**Effective electron mass, band gap and effective hole mass across crystals of space group I-4m2**

Below are effective electron mass, band gap and effective hole mass of 6 crystals of space group I-4m2, calculated with MS2 using GPAW 26.7.0. Geometries come from an earlier relaxation with PBEsol. Mean atomic masses are from the formulas, not from the runs.

| crystal | electron mass (mₑ) | mean atomic mass (u) | band gap (eV) | hole mass (mₑ) |
|---|---|---|---|---|
| GaB2P3 | 0.33 | 30.71 | 0.925 | 0.3 |
| MgZn2Se3 | 0.15 | 65.33 | 2.133 | 0.4 |
| MgZn2S3 | 0.22 | 41.87 | 2.952 | 0.5 |
| MgZn2O3 | 0.22 | 33.84 | 1.476 | 0.7 |
| HfSi2SnO8 | 0.41 | 40.11 | 3.414 | 2.3 |
| HfSiGeSnO8 | 0.33 | 43.83 | 2.725 | 2.3 |

At 3.414 eV, the band gap of HfSi2SnO8 is the largest here. The band gap of GaB2P3, 0.925 eV, is the smallest. Where the effective hole mass is larger, the band gap is mostly larger as well.

One exception is MgZn2O3. Its effective hole mass is larger than that of MgZn2Se3 (0.7 mₑ vs 0.4 mₑ), but its band gap is smaller (1.476 eV vs 2.133 eV). MgZn2O3 1.476 eV, MgZn2S3 2.952 eV, MgZn2Se3 2.133 eV: the band gap changes direction along the group.